This table gives the minimum direct gaps of 13 crystals with the rock-salt structure, as obtained from PBE0@PBE calculations carried out in GPAW 26.7.0. We did not relax the structures again. They had already been relaxed with PBE. No calculation is needed for the mean atomic mass, which follows from the formula.

```
crystal,minimum direct gap (eV),mean atomic mass (u)
LiCl,8.342,21.2
AlN,7.431,20.5
NaCl,7.096,29.2
MgO,6.915,20.2
RbBr,6.067,82.7
CaS,5.201,36.1
SrS,4.790,59.8
AgBr,4.255,93.9
SrTe,4.035,107.6
TlBr,3.649,142.1
TlI,3.476,165.6
PbS,1.501,119.6
PbSe,1.396,143.1
```

Looking down the table, one sees that the minimum direct gap mostly runs opposite to the mean atomic mass: crystals with a higher mean atomic mass usually have a smaller minimum direct gap. LiCl is an exception to this trend: its mean atomic mass is higher than that of MgO (21.2 u against 20.2 u), yet its minimum direct gap is larger (8.342 eV against 6.915 eV).